**Density, effective electron mass and minimum optical phonon frequency for a set of crystals of space group I4_1/amd**

Listed below are 7 crystals of space group I4_1/amd with their density, effective electron mass and minimum optical phonon frequency. The values were calculated in CP2K 2026.2 at the PBE level.

```
crystal  density (g/cm³)  electron mass (mₑ)  min. optical phonon at Γ (cm⁻¹)
SnO2                5.77                 0.2                           139.04
YTaO4               6.25                 0.6                            84.50
TiO2                3.78                 0.6                           108.35
HfO2                8.34                 0.6                           112.77
HfTiSe4             5.73                 0.7                           -30.57
HfTiS4              4.41                 0.8                           -38.14
WPbO4               7.04                 0.9                            49.37
```

Where the minimum optical phonon frequency was higher, the effective electron mass was usually smaller. One counterexample was WPbO4, whose minimum optical phonon frequency of 49.37 cm⁻¹ was higher than that of HfTiSe4, at -30.57 cm⁻¹. Its effective electron mass, 0.9 mₑ, was nevertheless larger than the 0.7 mₑ found for HfTiSe4. No crystal in the table had a minimum optical phonon frequency above that of SnO2, which was 139.04 cm⁻¹, or below that of HfTiS4, which was -38.14 cm⁻¹. Volumes from PBE are usually slightly larger than measured ones, which makes the densities slightly too low. The phonon frequencies below included negative values. By convention these represented imaginary frequencies, and they marked the structure as not stable in this form.